Calculated effective electron mass and elastic constant C44 of crystals that contain sulfur

I calculated the effective electron mass and elastic constant C44 of 8 crystals that contain sulfur with vdW-DF-C09, running SIESTA, and set out the values in the table below.

```
crystal    structure  electron mass (mₑ)  C44 (GPa)
Cs2HgS       Heusler               0.287      19.19
Sc2Zn2S5       P-3m1               0.390      22.66
Ag2PbS2        P-3m1               0.141      32.55
Li2ZnSnS4      I-42m               0.256      21.96
Ca2SO         P4/mmm               0.381      44.66
MoS2        P6_3/mmc               0.573      25.82
CdPbSeS          R3m               0.209      29.60
Zn2SeS          P3m1               0.129      24.20
```

I can see no clear relation between elastic constant C44 and effective electron mass in this table. If I take only the 3 crystals that contain zinc, the mean elastic constant C44 comes to 22.94 GPa. The remaining crystals give a mean of 30.36 GPa.